## Table of mean nearest-neighbour distance and band gap for crystals of space group P-43m

The table lists the mean nearest-neighbour distance and band gap of 7 crystals of space group P-43m, calculated with LDA in Quantum ESPRESSO.

```
crystal    mean nearest-neighbour distance (Å)  band gap (eV)
ScGa3N4                                  1.959          2.554
ScAl3N4                                  1.914          3.201
SiPb4IBr3                                2.952          0.000
Ti3SiC4                                  1.941          0.628
Be3CdTe4                                 2.479          1.710
Al3BN4                                   1.721          3.319
ScB3N4                                   1.676          2.783
```

- On the whole, the band gap falls as the mean nearest-neighbour distance rises, though not in every case.
- A counterexample is ScGa3N4, whose mean nearest-neighbour distance of 1.959 Å is larger than the 1.941 Å of Ti3SiC4, while its band gap, 2.554 eV, is larger than the 0.628 eV found for Ti3SiC4.
- ScGa3N4 and Ti3SiC4 have nearly the same mean nearest-neighbour distance, 1.959 Å and 1.941 Å, but clearly different values of band gap, 2.554 eV and 0.628 eV.
- For the 4 crystals that contain nitrogen, the band gap averages 2.964 eV. The remaining crystals average 0.779 eV.

Band gaps calculated with LDA are usually smaller than measured ones.